Films with (100) faces that contain oxygen: mean nearest-neighbour distance and work function

For 16 films with (100) faces that contain oxygen we compute the mean nearest-neighbour distance and work function with PBEsol, using VASP 6.6.1, and collect the results in the table below.

```
crystal,crystal structure,film,mean nearest-neighbour distance (Å),work function (eV)
Bi2SO2(100),I4/mmm,5.7 Å,2.3633,4.31
Sb2PClO(100),P4/nmm,5.8 Å,2.4116,4.33
HfSiO(100),P4/nmm,8.2 Å,2.2197,4.33
Ti2O3(100),Pnma,7.8 Å,1.9807,4.55
MoO2(100),–,"9 Å, O at the surface",1.9387,4.56
WSO(100),Cmmm,10.4 Å,2.0762,4.61
MgCuO2(100),Pmn2_1,9.9 Å,1.9047,5.00
Mg3Zn2O5(100),C2/m,17.3 Å,2.0387,5.20
Mg10Zn3Cd2O15(100),–,"13 Å, Cd at the surface",2.0672,5.34
RuWO4(100),Cmmm,10.2 Å,1.9207,5.55
RuO2(100),rutile,11.2 Å,1.9177,5.69
Sn4SO7(100),–,"11 Å, S at the surface",2.1000,5.70
VO2(100),rutile,11.4 Å,1.8437,5.76
Ir3RuO8(100),Cmmm,9.5 Å,1.9471,5.91
TiIrO4(100),Cmmm,12.8 Å,1.9207,5.94
CrO2(100),P4_2/mnm,6.6 Å,1.8206,6.03
```

- The work function spans a range from 4.31 eV for Bi2SO2(100) to 6.03 eV for CrO2(100).
- A larger mean nearest-neighbour distance tends to go with a smaller work function in this table.
- Compare Sn4SO7(100) with MoO2(100). The mean nearest-neighbour distance of Sn4SO7(100) is larger (2.1000 Å against 1.9387 Å), while its work function is larger (5.70 eV against 4.56 eV).
- A near match in mean nearest-neighbour distance between MoO2(100) (1.9387 Å) and TiIrO4(100) (1.9207 Å) does not carry over to the work function, which is 4.56 eV for the one and 5.94 eV for the other.
- A mean work function of 5.72 eV characterizes the 3 crystals that contain ruthenium, compared with 5.05 eV for the others.